**The minimum direct gap and effective hole mass of crystals that contain sulfur**

What follows is a table of 19 crystals that contain sulfur with their minimum direct gap and effective hole mass, each value calculated with r2SCAN in VASP. The geometries come from an earlier relaxation with PBE+D3(BJ), not from these calculations.

```
crystal     structure  minimum direct gap (eV)  hole mass (mₑ)
Al4Se3S          P3m1                      2.7           0.494
WSeS              R3m                      1.9           0.677
MoS2              R3m                      1.9           0.653
MoS2         P6_3/mmc                      1.8           0.674
Pd3P2S8         P-3m1                      1.8           1.233
MoSeS             R3m                      1.8           0.728
PtSn2S6         P-3m1                      1.7           1.617
Sb2SeSI2       P2_1/m                      1.6           1.278
WMoSe2S2           Cm                      1.5           0.731
Mo4SeS7          P3m1                      1.4           0.899
Zr2SeS3          P3m1                      1.3           0.331
W2Se3S         Pmn2_1                      1.3           0.750
W4Se3S5            Pm                      1.3           0.669
Ga4TeSe2S        P3m1                      1.0           0.313
Ga4TeSe2S         R3m                      1.0           0.280
ZrPtSe2S2          Pm                      0.8           0.700
TiSnS4           P3m1                      0.8           0.771
TiSn3Se5S3       P3m1                      0.6           0.908
Sb4Te3S3           Cm                      0.4           0.128
```

The minimum direct gap ranges from 0.4 eV for Sb4Te3S3 up to 2.7 eV for Al4Se3S. Sorting the table by minimum direct gap does not bring the effective hole mass into any recognisable order. The mean minimum direct gap is 0.8 eV for the 3 crystals that contain tellurium and 1.5 eV for all the others.